Results for scandium-doped crystals that contain nitrogen: gap between filled and empty levels and substitution energy

The following table summarises gap between filled and empty levels and substitution energy for 11 scandium-doped crystals that contain nitrogen. The values were computed in VASP 6.6.1 at the PBEsol level.

```
crystal     crystal structure                                                              defect  gap between filled and empty levels (eV)  substitution energy (eV)
SrHfC3N6                   R3                                          Sc-doped, cell of 44 atoms                                      0.00                      1.56
Zr3Ge3N8                   R3                                          Sc-doped, cell of 28 atoms                                      0.07                      1.34
Al2GaIn3N6               P3m1                                          Sc-doped, cell of 36 atoms                                      0.43                     -3.54
YGaN2                   P-4m2                                          Sc-doped, cell of 32 atoms                                      0.58                     -0.66
Al2Ga3InN6                 Pm                                          Sc-doped, cell of 24 atoms                                      1.45                     -0.11
MgGa2GeN4                 I-4                                          Sc-doped, cell of 40 atoms                                      2.03                     -1.69
GaAlN2                   P3m1                                          Sc-doped, cell of 32 atoms                                      2.67                      0.04
AlBN2                    P3m1  Sc-doped, −2% biaxial strain in the (0001) plane, cell of 32 atoms                                      2.76                      1.66
Al2GaN3                  P3m1                                          Sc-doped, cell of 48 atoms                                      3.07                      0.14
Al5GaN6                  P3m1                                          Sc-doped, cell of 48 atoms                                      3.38                      0.19
GaAl3N4                    Pm                                          Sc-doped, cell of 32 atoms                                      3.40                      0.13
```

The gap between filled and empty levels is largest for Sc-doped GaAl3N4, with 3.40 eV, and smallest for Sc-doped SrHfC3N6, with 0.00 eV. The gap between filled and empty levels and the substitution energy do not appear to be related in any clear way here. The 7 crystals that contain aluminium have a mean gap between filled and empty levels of 2.45 eV, the others one of 0.67 eV.